### Calculated volume per atom, density and formation energy across crystals of space group Cmmm that contain niobium

The table lists 16 crystals of space group Cmmm that contain niobium. For each one it gives the volume per atom, density and formation energy. All values were calculated with PET-OMAD-S in UPET.

```
crystal	volume per atom (Å³)	density (g/cm³)	formation energy (eV/atom)
ZrNb3	18.470	8.31	0.05
NbSbTe4	32.603	6.15	0.04
TaNbAl6	15.614	5.79	-0.37
HfNbAl6	16.292	5.52	-0.39
TiNbAl6	15.638	4.02	-0.41
NbW3Si8	13.617	8.83	-0.47
TiNbSi2	14.971	5.46	-0.50
Ti6TaNbSi8	14.552	5.60	-0.55
Nb8C5N	12.229	7.93	-0.73
NbVS4	18.071	4.17	-0.90
Zr3NbC4	12.223	7.04	-0.90
Nb2CN	10.811	8.13	-0.93
ZrNb5N6	10.727	8.25	-1.31
TiNb5N6	10.340	7.98	-1.32
HfNb5N6	10.691	9.41	-1.32
Hf3NbN4	11.166	12.72	-1.76
```

As a rule, the formation energy goes up with the volume per atom. It is a tendency, not a law. NbVS4 and NbW3Si8 go against the trend. The volume per atom is 18.071 Å³ for NbVS4 and 13.617 Å³ for NbW3Si8. But the formation energy is -0.90 eV/atom for NbVS4 and -0.47 eV/atom for NbW3Si8, so it is lower for NbVS4. Take the series TiNb5N6 10.340 Å³, ZrNb5N6 10.727 Å³, HfNb5N6 10.691 Å³. One element goes down its group, but the volume per atom follows no steady direction.